I ran 14 crystals that contain aluminium through MACE 0.3.16 at the MACE-MPA-0+D3(BJ) level. The table gives their density, volume per atom, bulk modulus and elastic constant C11.

```json
[
  {"crystal": "ScAlO3", "structure": "R-3", "density (g/cm³)": 3.946, "volume per atom (Å³)": 10.09, "bulk modulus (GPa)": 203, "C11 (GPa)": 359.59},
  {"crystal": "AlInO3", "structure": "R-3", "density (g/cm³)": 5.938, "volume per atom (Å³)": 10.62, "bulk modulus (GPa)": 197, "C11 (GPa)": 340.69},
  {"crystal": "YScAlN3", "structure": "P3m1", "density (g/cm³)": 4.991, "volume per atom (Å³)": 11.25, "bulk modulus (GPa)": 193, "C11 (GPa)": 356.90},
  {"crystal": "ScAlO3", "structure": "R3c", "density (g/cm³)": 4.068, "volume per atom (Å³)": 9.79, "bulk modulus (GPa)": 183, "C11 (GPa)": 378.48},
  {"crystal": "BaTiAl2O6", "structure": "P4/mmm", "density (g/cm³)": 5.341, "volume per atom (Å³)": 10.42, "bulk modulus (GPa)": 183, "C11 (GPa)": 304.51},
  {"crystal": "Sc3Al2Ga2InO12", "structure": "R3", "density (g/cm³)": 5.066, "volume per atom (Å³)": 10.41, "bulk modulus (GPa)": 176, "C11 (GPa)": 346.35},
  {"crystal": "Al3InO6", "structure": "R-3", "density (g/cm³)": 4.606, "volume per atom (Å³)": 10.52, "bulk modulus (GPa)": 176, "C11 (GPa)": 383.36},
  {"crystal": "ScAl2Ga2In3O12", "structure": "R3", "density (g/cm³)": 6.038, "volume per atom (Å³)": 10.65, "bulk modulus (GPa)": 172, "C11 (GPa)": 337.98},
  {"crystal": "AlGaIn3N5", "structure": "R3m", "density (g/cm³)": 6.201, "volume per atom (Å³)": 13.69, "bulk modulus (GPa)": 127, "C11 (GPa)": 206.39},
  {"crystal": "Al5InP6", "structure": "P31m", "density (g/cm³)": 2.856, "volume per atom (Å³)": 21.10, "bulk modulus (GPa)": 93, "C11 (GPa)": 148.63},
  {"crystal": "Al3Ga2As3P2", "structure": "R3m", "density (g/cm³)": 3.879, "volume per atom (Å³)": 21.71, "bulk modulus (GPa)": 87, "C11 (GPa)": 146.97},
  {"crystal": "AlSb", "structure": "wurtzite", "density (g/cm³)": 4.270, "volume per atom (Å³)": 28.92, "bulk modulus (GPa)": 59, "C11 (GPa)": 93.81},
  {"crystal": "Al2GaInSb4", "structure": "P-42m", "density (g/cm³)": 4.985, "volume per atom (Å³)": 30.21, "bulk modulus (GPa)": 54, "C11 (GPa)": 73.45},
  {"crystal": "Al2TeSe", "structure": "P-6m2", "density (g/cm³)": 3.965, "volume per atom (Å³)": 27.28, "bulk modulus (GPa)": 28, "C11 (GPa)": 67.25}
]
```

There is a rough inverse trend. A higher elastic constant C11 mostly comes with a smaller volume per atom. It doesn't hold for every pair. YScAlN3 has an elastic constant C11 of 356.90 GPa and BaTiAl2O6 one of 304.51 GPa. Still, the volume per atom of YScAlN3 (11.25 Å³) is larger than that of BaTiAl2O6 (10.42 Å³). Al3InO6 and ScAlO3 (R-3) are another exception. Al3InO6 has the higher elastic constant C11, 383.36 GPa against 359.59 GPa. Still, its volume per atom is larger, 10.52 Å³ against 10.09 Å³. Of these crystals, 7 contain oxygen. Their mean elastic constant C11 is 350.14 GPa, against 156.20 GPa for the rest.

One caveat: some of these crystals exist only on paper. Whether all of them can be made is not shown by these calculations.